### Calculated density and lattice parameter a of crystals of space group Pm-3m that contain oxygen

Using the chgnet package, I obtained the density and lattice parameter a of 9 crystals of space group Pm-3m that contain oxygen at the CHGNet 0.3.0 level. These calculated values are listed in the table. The mean atomic mass column requires no calculation, as it is determined by the formula of each crystal.

```
crystal  density (g/cm³)  mean atomic mass (u)  a (Å)
NbO                6.989                    54   4.27
MgCd3O4            6.863                    53   4.69
Ba3PbO             6.166                   127   5.55
Sr3PbO             5.679                    97   5.22
Ca3PbO             4.870                    69   4.89
Mg3CdO4            4.717                    31   4.44
Mg3CuO4            4.339                    25   4.25
Mg3ZnO4            4.295                    25   4.28
Mg3NiO4            4.265                    24   4.24
```

Of the crystals in the table, Ba3PbO has the largest lattice parameter a, 5.55 Å, and Mg3NiO4 has the smallest, 4.24 Å. I observe a general tendency for the lattice parameter a to be larger in crystals whose mean atomic mass is higher, with some exceptions. This does not hold for NbO and Mg3CdO4. Although NbO has the higher mean atomic mass (54 u against 31 u), its lattice parameter a (4.27 Å) is smaller than that of Mg3CdO4 (4.44 Å).